This table holds calculated mean nearest-neighbour distance and elastic constant C44 for 8 crystals of the Cu3Au type that contain gold. The method is PET-OMat-S, the program UPET 0.3.1.

```
crystal  mean nearest-neighbour distance (Å)  C44 (GPa)
Co3Au                                 2.6161        116
Cu3Au                                 2.6649         60
Fe3Au                                 2.6660         74
CuAu3                                 2.8562         32
FeAu3                                 2.8771         21
Ti3Au                                 2.8784         38
ZnAu3                                 2.8963         27
Au3Pd                                 2.8977         35
```

In most cases, the crystals with the larger mean nearest-neighbour distance have the lower elastic constant C44. One exception is Au3Pd. Its mean nearest-neighbour distance is larger than that of FeAu3, 2.8977 Å against 2.8771 Å, but its elastic constant C44 is higher, 35 GPa against 21 GPa. At 116 GPa, the elastic constant C44 of Co3Au is the highest in the table. At 21 GPa, that of FeAu3 is the lowest.